For 19 crystals that contain fluorine, the volume per atom and band gap on the k-point mesh were computed with VASP 6.6.1 using PBE+U. The values are collected in the table below. Zero stands for any gap under 0.1 eV. Unlike the other columns, the mean atomic mass requires no calculation, since it is fixed by the formula.

| crystal | volume per atom (Å³) | gap on the k-point mesh (eV) | mean atomic mass (u) |
|---|---|---|---|
| Zr2CoAgF11 (P-1) | 15.28 | 2.33 | 37.2 |
| RbHfNiF7 (Cmcm) | 14.89 | 5.11 | 45.6 |
| NiAgF4 (P2_1/c) | 13.15 | 0.13 | 40.4 |
| ZnCdFeF6 (Cc) | 13.63 | 1.60 | 38.6 |
| KMnF3 (Imma) | 15.35 | 4.05 | 30.2 |
| V2SeO4F2 (Imma) | 14.58 | 1.91 | 31.4 |
| NaFe3O2F6 (P2_1/c) | 11.92 | 2.55 | 28.0 |
| Fe4Sn2O9F2 (C2/m) | 13.58 | 1.96 | 37.8 |
| V4Sn2O9F2 (C2/m) | 12.66 | 0.81 | 36.7 |
| Na2CrCuF6 (Pnnm) | 13.97 | 1.39 | 27.6 |
| Na4MgFe3F12 (Im-3m) | 13.59 | 2.38 | 25.6 |
| NaCrF5 (Pmc2_1) | 14.70 | 1.84 | 24.3 |
| MnCu2F4 (P4_122) | 15.11 | 0.48 | 36.9 |
| K4CaCo3F12 (P-1) | 15.85 | 3.28 | 30.1 |
| BaCrInF7 (C2/c) | 15.53 | 1.91 | 43.7 |
| Mn2AlF9 (C2/c) | 14.69 | 1.54 | 25.7 |
| CrCu2OF4 (Cmcm) | 13.26 | 0.00 | 33.9 |
| NaLiCrF5 (P-1) | 12.72 | 3.42 | 22.1 |
| EuZnF4 (Cmcm) | 15.08 | 1.47 | 48.9 |

Within this set, K4CaCo3F12 shows the largest volume per atom and NaFe3O2F6 the smallest. Across these crystals, band gap on the k-point mesh and volume per atom appear to vary independently of one another.

Of the crystals listed, 5 contain oxygen. Their mean volume per atom is 13.20 Å³, against 14.54 Å³ for the remainder. The crystals V4Sn2O9F2 and NaLiCrF5 have nearly the same volume per atom (12.66 Å³ and 12.72 Å³), yet they differ clearly in band gap on the k-point mesh, with 0.81 eV and 3.42 eV.